The table lists the maximum zone-centre phonon frequency without LO shift and mean nearest-neighbour distance of 10 crystals that contain arsenic. All values were calculated with PBEsol in VASP.

```
crystal,structure,"max. phonon at Γ, no LO shift (cm⁻¹)",mean nearest-neighbour distance (Å)
AlGa2AsN4,P-42m,636.30,1.9494
LiMgAs,half-Heusler,321.32,2.6644
Ga4AsP3,P-4m2,372.36,2.3701
GaAs,wurtzite,264.42,2.4480
BaAuAs,P6_3/mmc,151.81,2.8878
AlGa4As4P,I-4m2,384.55,2.4281
B4SbAs3,Cm,705.22,2.0824
In3BAs2P2,Pmm2,583.38,2.3131
Ga5SbAs2P2,Cm,354.42,2.4009
Al2InSb2As,Cm,336.81,2.5700
```

The largest mean nearest-neighbour distance in the table belongs to BaAuAs, with 2.8878 Å. The smallest belongs to AlGa2AsN4, with 1.9494 Å. In most pairs of crystals, the one with the larger mean nearest-neighbour distance has the lower maximum zone-centre phonon frequency without LO shift. Compare LiMgAs with GaAs. LiMgAs has the larger mean nearest-neighbour distance of the two, 2.6644 Å against 2.4480 Å. Its maximum zone-centre phonon frequency without LO shift is still higher, 321.32 cm⁻¹ against 264.42 cm⁻¹. This pair is an exception.